Calculated volume per atom and density of crystals of space group C2/m that contain germanium

We calculated the volume per atom and density of 13 crystals of space group C2/m that contain germanium with PET-OMat-S in UPET 0.3.1 and give the results in the table.

| crystal | volume per atom (Å³) | density (g/cm³) |
|---|---|---|
| SiGe3 | 22.886 | 4.46 |
| Si3Ge2SnN8 | 9.857 | 5.54 |
| Ge5Pb | 26.810 | 5.89 |
| Na2GePbS4 | 22.496 | 4.19 |
| Ge7TeSe6 | 23.437 | 5.62 |
| Ge | 24.993 | 4.83 |
| FeGe | 13.942 | 7.65 |
| CaLaPd4Ge4 | 19.595 | 7.59 |
| Ge3SnSe4 | 24.111 | 5.62 |
| MnCr3Co4Ge4 | 12.245 | 8.33 |
| SiGe2Sn | 25.721 | 4.71 |
| Zr2Si3Ge | 17.232 | 5.45 |
| GeBiSbTe4 | 31.283 | 6.93 |

Sorted by density, the crystals show no clear pattern in their volumes per atom. Mean atomic mass (u) divided by volume per atom (Å³), then multiplied by 1.6605, gives the density in g/cm³. Averaged over the 4 crystals that contain silicon, the density is 5.04 g/cm³. Over the rest it is 6.29 g/cm³. For Si3Ge2SnN8 the density is 5.54 g/cm³ and the volume per atom 9.857 Å³. For Ge7TeSe6 the density is about the same, 5.62 g/cm³, but the volume per atom is 23.437 Å³. The highest density in the set belongs to MnCr3Co4Ge4 at 8.33 g/cm³, the lowest to Na2GePbS4 at 4.19 g/cm³.